Listed below are the change in volume per atom and distance to the site's neighbours of 7 point defects in crystals that contain tellurium. All values were obtained from calculations with vdW-DF3-opt1 in Quantum ESPRESSO 7.5.

```
crystal   crystal structure                      defect  change in volume (%)  mean distance to neighbours (Å)
GeBi2Te4               R-3m   P-doped, cell of 28 atoms                −2.534                           2.7422
CdTe               wurtzite   S-doped, cell of 36 atoms                −1.752                           2.5846
GeTe                    R3m  Cd-doped, cell of 32 atoms                −0.023                           3.0266
TiTe2             CdI2 type  Ta-doped, cell of 27 atoms                 0.208                           2.7795
Ga2TeSe2             I4_1md  Sn-doped, cell of 40 atoms                 0.820                           2.8004
SiTe2             CdI2 type  Cd-doped, cell of 27 atoms                 1.004                           2.8811
ZnTe            zinc blende                    12.5% Ga                 2.703                           2.7371
```

In this set of crystals, the change in volume per atom shows no clear dependence on the distance to the site's neighbours. P-doped GeBi2Te4 and ZnTe with 12.5% Ga have nearly the same distance to the site's neighbours (2.7422 Å and 2.7371 Å), but clearly different values of the change in volume per atom (−2.534 % and 2.703 %). The smallest change in volume per atom is obtained for P-doped GeBi2Te4, with −2.534 %, and the largest for ZnTe with 12.5% Ga, with 2.703 %.